Table of volumes per atom, crystals of space group P-3m1 that contain nitrogen

Set: 9 crystals of space group P-3m1 that contain nitrogen. Quantities: volumes per atom. Source: r2SCAN+SOC calculations in the unnamed plane-wave code. The column of mean atomic mass needs no calculation. The formula fixes it.

| crystal | mean atomic mass (u) | volume per atom (Å³) |
|---|---|---|
| LaIn2N3 | 68.4 | 14.4 |
| Zr3C2N | 52.0 | 12.8 |
| Hf3C2N | 95.6 | 12.2 |
| HfTi2N3 | 52.7 | 10.2 |
| TaMo3N4 | 65.6 | 10.2 |
| WMo3N4 | 66.0 | 10.0 |
| Ti3C2N | 30.3 | 9.9 |
| TiMo3N4 | 49.0 | 9.9 |
| VMo3N4 | 49.4 | 9.7 |

In most cases, where the volume per atom is larger, the mean atomic mass is higher. Compare Zr3C2N and WMo3N4. Zr3C2N has the larger volume per atom, 12.8 Å³ against 10.0 Å³. Its mean atomic mass, 52.0 u, is still lower than the 66.0 u of WMo3N4.